## Computed values for crystals that contain arsenic: band gaps

This table gives calculated values of the band gaps for 14 crystals that contain arsenic. The calculations were carried out with TASK in GPAW 26.7.0. Structural relaxation was done separately, with PBE, before the properties were calculated. The mean atomic mass is not a result of the calculations. It follows directly from the chemical formula.

```
crystal,structure,band gap (eV),mean atomic mass (u)
Ga4As3F3,C2,0.7,56.07
MgSiAs2,Pna2_1,2.4,50.56
CaIn2As2,P6_3/mmc,0.6,83.91
Al2Ga2AsP3,Cm,2.2,45.16
BAs,zinc blende,1.6,42.87
AlAs,zinc blende,2.5,50.95
CeAg2As2,P-3m1,0.6,101.14
GaAs,zinc blende,1.2,72.32
InAs,zinc blende,0.4,94.87
Al3Sb2As,P3m1,1.4,66.56
Mg2AsCl,R3m,2.0,39.75
InAs,wurtzite,0.4,94.87
B3Sb2As,P3m1,0.9,58.48
AlGa2As3,P3m1,1.5,65.20
```

As a rule, though not without exceptions, the crystals whose mean atomic mass is higher are those whose band gap is smaller. The comparison of AlAs with BAs runs against this pattern. Although AlAs has a higher mean atomic mass (50.95 u versus 42.87 u), its band gap of 2.5 eV is larger than that of BAs (1.6 eV).